# Crystals of space group Amm2 and their band gaps

The following table gathers calculated band gaps for 6 crystals of space group Amm2. The calculations were performed in GPAW at the PBEsol+D3 level. The calculations start from structures that had been relaxed with PBEsol. The mean atomic mass is not a result of the calculations but follows directly from the chemical formula.

| crystal | mean atomic mass (u) | band gap (eV) |
|---|---|---|
| Zn3HgSe2S2 | 77 | 0.75 |
| Al4Sb3As | 69 | 0.46 |
| Al3BAs4 | 49 | 0.44 |
| In4Sb3As | 112 | 0.00 |
| Al2In2Sb3As | 90 | 0.00 |
| LiB2C4 | 11 | 0.00 |

One looks in vain here for a systematic link between the mean atomic mass and the band gap.